# Table of band gaps for crystals that contain magnesium

The table contains 17 crystals that contain magnesium together with their band gaps, which were calculated with SCAN in GPAW. The crystal structures used here had been relaxed beforehand with PBE. Unlike the other columns, the mean atomic mass did not come from the calculations, since it follows from the formula alone.

| crystal | structure | mean atomic mass (u) | band gap (eV) |
|---|---|---|---|
| MgAg3 | Cu3Au type | 86.98 | 0.00 |
| MgPtSb | half-Heusler | 113.72 | 0.00 |
| Mg2PbSe3 | P-3m1 | 82.12 | 1.42 |
| Mg2HgSe3 | P-3m1 | 81.02 | 0.33 |
| MgSnN2 | P3m1 | 42.76 | 0.00 |
| MgZn3O4 | Pm | 35.56 | 1.66 |
| MgO | P6_3/mmc | 20.15 | 3.91 |
| MgZn2CdO4 | Cm | 41.43 | 1.15 |
| MgO | rock salt | 20.15 | 5.37 |
| LuMg | CsCl type | 99.64 | 0.00 |
| Mg4TeSeS2 | Pm | 45.99 | 2.52 |
| MgCd3S4 | Amm2 | 61.22 | 1.83 |
| MgZnO2 | P4/mmm | 30.42 | 2.03 |
| MgSi3 | P-6m2 | 27.14 | 0.00 |
| MgPd3 | Cu3Au type | 85.89 | 0.00 |
| MgCd3 | P-6m2 | 90.38 | 0.00 |
| CaMgAsBr | Pmm2 | 54.80 | 1.41 |

Averaged over the 5 crystals that contain oxygen, the band gap was 2.82 eV. For the other crystals it was 0.63 eV. When the crystals were compared, those with a larger band gap mostly had a lower mean atomic mass. An exception to this was Mg2PbSe3: its band gap (1.42 eV) was larger than that of MgSi3 (0.00 eV), but its mean atomic mass (82.12 u) was higher than that of MgSi3 (27.14 u). Calculations like these said nothing about whether the crystals can all be made. Some of them have never been more than paper structures.